# Transverse speed of sound, Poisson's ratio, band gap and Young's modulus of crystals that contain scandium

For 10 crystals that contain scandium, transverse speed of sound, Poisson's ratio, band gap and Young's modulus were calculated with PBEsol using the unnamed code. The results are listed below.

| crystal | transverse speed of sound (km/s) | Poisson's ratio | band gap (eV) | Young's modulus (GPa) |
|---|---|---|---|---|
| Sc2AlN3 (I4/mmm) | 6.3 | 0.19 | 0.17 | 398.5 |
| Sc2ZrN3 (P-3m1) | 5.7 | 0.20 | 0.00 | 417.4 |
| Sc4AlInN6 (Cmmm) | 5.4 | 0.21 | 0.34 | 358.4 |
| Sc2InN3 (I4/mmm) | 4.7 | 0.23 | 0.47 | 324.6 |
| ScGa3C3 (P6_3/mmc) | 4.7 | 0.19 | 0.32 | 303.2 |
| Y2ScAlO6 (C2/m) | 3.9 | 0.31 | 4.25 | 201.8 |
| Sc2AlGaN4 (I-4) | 3.7 | 0.35 | 2.71 | 151.3 |
| La2ScInO6 (P2_1/c) | 3.2 | 0.31 | 3.69 | 181.8 |
| Lu2ScAlO6 (C2/m) | 3.0 | 0.33 | 3.85 | 191.4 |
| ScTl3C3 (P6_3/mmc) | 2.1 | 0.30 | 0.00 | 112.5 |

Transverse speed of sound generally follows Young's modulus: crystals whose Young's modulus is higher mostly have a higher transverse speed of sound. Lu2ScAlO6 and Sc2AlGaN4 do not fit this pattern. Young's modulus is higher for Lu2ScAlO6 (191.4 GPa against 151.3 GPa), while its transverse speed of sound is lower (3.0 km/s against 3.7 km/s). At the top of the Young's modulus range is Sc2ZrN3 with 417.4 GPa. At the bottom is ScTl3C3 with 112.5 GPa.